### Crystals of four elements: calculated effective hole mass and effective electron mass

The following values of effective hole mass and effective electron mass for 8 crystals of four elements are calculated, not measured. The calculations used rev-vdW-DF2 as implemented in VASP 6.6.1.

```
crystal,hole mass (mₑ),electron mass (mₑ)
AlGePS (P3m1),0.390,0.5
AgCNO (P2_1/m),1.494,2.1
NbSn2SbO6 (Amm2),0.604,0.4
BaP2H4O4 (Ccce),1.508,0.7
ScInH2F2 (R3m),0.613,0.3
GaIn3Se2S2 (R3m),0.252,0.1
ScSbTeSe2 (P2/m),0.274,0.4
Bi5SbTe8S (Cm),0.258,0.1
```

There is a broad tendency for the effective hole mass and the effective electron mass to rise together, with some exceptions. The tendency does not hold for ScInH2F2 and AlGePS. Although ScInH2F2 has a larger effective hole mass (0.613 mₑ, against 0.390 mₑ for AlGePS), its effective electron mass of 0.3 mₑ is smaller than the 0.5 mₑ of AlGePS. The effective hole mass of AgCNO, 1.494 mₑ, is close to that of BaP2H4O4, 1.508 mₑ. Their effective electron mass, however, is quite different, at 2.1 mₑ and 0.7 mₑ. The effective hole mass is largest for BaP2H4O4, at 1.508 mₑ, and smallest for GaIn3Se2S2, at 0.252 mₑ.

It should be borne in mind that such calculations do not establish whether all of these crystals can be made. Some are only on paper.